MACE calculations with MACE-MPA-0 gave the formation energy and volume per atom of the 8 crystals that contain oxygen tabulated below. The mean atomic mass is not calculated but follows from the formula.

```
crystal                 formation energy (eV/atom)  volume per atom (Å³)  mean atomic mass (u)
GaHO2 (Pnnm)                                 -1.70                  7.98                 25.68
ZrHf2GeO8 (Amm2)                             -3.06                 11.27                 54.07
Sc2O3 (Pbcn)                                 -3.64                 11.50                 27.58
GdScCuO4 (Cmcm)                              -2.72                 12.16                 47.11
BaSrTi2O6 (P4/mmm)                           -3.26                 12.68                 41.67
Ba4TiNbSn2O12 (I4/mmm)                       -2.73                 14.30                 55.98
ScBiO3 (Pmm2)                                -2.37                 15.66                 60.39
Ba2CuBrO2 (R-3m)                             -2.17                 27.20                 75.02
```

As a rule, the volume per atom is larger where the mean atomic mass is higher. ZrHf2GeO8 is an exception: its mean atomic mass is higher than that of BaSrTi2O6 (54.07 u against 41.67 u), yet its volume per atom is smaller (11.27 Å³ against 12.68 Å³). Of these crystals, Ba2CuBrO2 has the largest volume per atom, at 27.20 Å³, and GaHO2 the smallest volume per atom, at 7.98 Å³.